## Computed band gap, mean nearest-neighbour distance, electron affinity and ionisation energy for a set of films that contain iodine

Calculated values of band gap, mean nearest-neighbour distance, electron affinity and ionisation energy are reported here for 6 films that contain iodine. They were obtained with CP2K 2026.2 at the LDA level.

```
crystal       crystal structure                    film  band gap (eV)  mean nearest-neighbour distance (Å)  electron affinity (eV)  ionisation energy (eV)
In2IBr(010)                Amm2                   7.0 Å           1.26                                 2.95                     4.0                     5.2
TlI(001)                      –  8 Å, Tl at the surface           2.88                                 3.10                     3.1                     6.0
Ca2IN(11-20)               R-3m                   5.6 Å           0.55                                 2.50                     2.8                     3.4
KI(001)                       –   8 Å, K at the surface           3.58                                 3.31                     2.3                     5.8
RbI(001)                      –  8 Å, Rb at the surface           3.63                                 3.49                     2.1                     5.8
CsI(001)                      –  8 Å, Cs at the surface           3.87                                 3.67                     1.7                     5.6
```

- Crystals with a larger electron affinity generally have a smaller band gap, although the trend is not without exceptions.
- The trend does not hold for In2IBr(010) and Ca2IN(11-20). The electron affinity is larger for In2IBr(010) (4.0 eV) than for Ca2IN(11-20) (2.8 eV), but the band gap of In2IBr(010), 1.26 eV, is larger than the 0.55 eV of Ca2IN(11-20).
- In2IBr(010) shows the largest electron affinity of all entries, 4.0 eV. At the other end of the range lies CsI(001), with 1.7 eV.